The table lists the transverse speed of sound and Young's modulus of 15 crystals that contain selenium, calculated with PET-OMat-S in UPET. Mean atomic mass comes from the formula, not from the calculations.

| crystal | mean atomic mass (u) | transverse speed of sound (km/s) | Young's modulus (GPa) |
|---|---|---|---|
| CrSe2O6 (P2_1/c) | 34 | 2.375 | 50.8 |
| Zn4SeS3 (P-43m) | 55 | 2.741 | 83.5 |
| Zn2BeSe2S (P3m1) | 55 | 2.668 | 81.7 |
| K3NbSe4 (R3c) | 66 | 1.556 | 19.8 |
| CaCdSeS (Pmm2) | 66 | 1.534 | 23.5 |
| ScAgSeS (Cc) | 66 | 1.431 | 24.2 |
| Zn4TeSe2S (P1) | 72 | 2.269 | 66.2 |
| AgPSe (Pnma) | 73 | 1.583 | 35.4 |
| Zn4TeSe3 (Pm-3m) | 78 | 2.116 | 71.4 |
| Sn4Te2SeS5 (Cm) | 81 | 1.955 | 47.5 |
| ZnIn2TeSe3 (Cm) | 94 | 1.766 | 40.6 |
| Cd3HgTeSeS2 (Amm2) | 101 | 1.552 | 37.0 |
| Cd4Te2SeS (Pm) | 102 | 1.609 | 36.9 |
| Ru4Te5Se3 (R3) | 107 | 2.953 | 184.9 |
| Sn2Pb2TeSe2S (Pmmm) | 121 | 1.786 | 56.3 |

Broadly, transverse speed of sound and Young's modulus rise together, so a higher transverse speed of sound usually means a higher Young's modulus. The trend fails for CrSe2O6 against Zn4TeSe3. With the higher transverse speed of sound (2.375 km/s against 2.116 km/s), CrSe2O6 has the lower Young's modulus (50.8 GPa against 71.4 GPa). At the extremes of Young's modulus stand Ru4Te5Se3 with 184.9 GPa and K3NbSe4 with 19.8 GPa.

Such calculations cannot tell whether each of these crystals can be made. Some exist only on paper.